The volume per atom and density of crystals of space group P6/mmm

Using r2SCAN+rVV10 as implemented in VASP, the volume per atom and density were computed for 16 crystals of space group P6/mmm. The table summarizes these values. The column for mean atomic mass comes from the chemical formula alone and not from the calculations.

```
crystal   volume per atom (Å³)  density (g/cm³)  mean atomic mass (u)
SnSb                     27.74            7.197                120.23
Li3As                    21.33            1.864                 23.94
TaB2                      9.12           12.300                 67.52
InSb2                    27.52            7.207                119.45
KIn9Co2                  23.10            7.131                 99.20
PbSb                     30.02            9.099                164.48
Li3N                     10.88            1.329                  8.71
InBi2                    30.72            9.601                177.59
WO3                      15.01            6.413                 57.96
LaGa2Pt3                 18.15           13.165                143.93
VB2                       7.76            5.178                 24.19
MnB2                      7.86            5.394                 25.52
KIn9Ni2                  23.60            6.978                 99.16
BaPd5                    19.09            9.704                111.57
NbB2                      9.32            6.805                 38.18
CuSn                     18.90            8.008                 91.13
```

A higher mean atomic mass usually goes together with a larger volume per atom in this table. Not every pair follows this rule. With 67.52 u against 23.94 u, TaB2 has a higher mean atomic mass than Li3As, but its volume per atom is smaller: 9.12 Å³ compared with 21.33 Å³. Little separates Li3As and VB2 in mean atomic mass (23.94 u and 24.19 u), but their volume per atom clearly differs, at 21.33 Å³ and 7.76 Å³ respectively. The volume per atom does not change in one direction along the series VB2 7.76 Å³, NbB2 9.32 Å³, TaB2 9.12 Å³, even though only one element is replaced by the next one down its group.